## Crystals that contain titanium: Fermi velocity and formation energy

Each row of the table belongs to one of 7 crystals that contain titanium and gives Fermi velocity and formation energy, calculated with PBEsol in Quantum ESPRESSO 7.5.

| crystal | mean Fermi velocity (×10⁵ m/s) | formation energy (eV/atom) |
|---|---|---|
| TiNb (CsCl type) | 4.0 | 0.069 |
| TiAlMo2 (P4/mmm) | 3.9 | -0.106 |
| TiPt (P4/nmm) | 3.2 | -0.777 |
| TiMoSi (P3m1) | 3.1 | -0.103 |
| HfTiCuRu (P4mm) | 3.0 | -0.404 |
| TiNb2Al (P4/mmm) | 2.7 | -0.120 |
| NaTiIN (R3m) | 1.9 | -0.845 |

Of the crystals in the table, TiNb has the highest formation energy, 0.069 eV/atom, and NaTiIN the lowest formation energy, -0.845 eV/atom. In most cases, the formation energy is higher where the Fermi velocity is higher. Against the trend, the formation energy of TiPt (-0.777 eV/atom) is lower than that of TiNb2Al (-0.120 eV/atom), even though the Fermi velocity of TiPt is higher, 3.2 ×10⁵ m/s against 2.7 ×10⁵ m/s.